For 7 crystals of three elements, the elastic constant C13, Young's modulus and elastic constant C12 were calculated with MEAM using LAMMPS 22 Jul 2025, and the table gives the results.

```
crystal    structure  C13 (GPa)  Young's modulus (GPa)  C12 (GPa)
MnFe3Ni12     P4/mmm     138.14                    228        138
MnCo4Ni3       P-4m2     152.52                    210        154
Fe3Co3Ni4       P4mm     137.01                    205         91
Mn2FeNi9      P4/mmm     142.77                    204        144
Fe2CoNi        P-6m2     126.98                    188        156
Fe9Co5Ni2     P4/mmm     191.00                    181        189
Fe3Co2Ni      P4/mmm     189.71                    178        188
```

Of all entries, MnFe3Ni12 reaches the highest Young's modulus (228 GPa) and Fe3Co2Ni the lowest (178 GPa). As the Young's modulus increases, the elastic constant C12 mostly decreases.

MnFe3Ni12 and Fe3Co3Ni4 run against this tendency: MnFe3Ni12 has the higher Young's modulus (228 GPa against 205 GPa), yet its elastic constant C12 is higher, 138 GPa against 91 GPa. Fe3Co3Ni4 and Mn2FeNi9 match closely in Young's modulus (205 GPa, 204 GPa) yet not in elastic constant C12 (91 GPa, 144 GPa).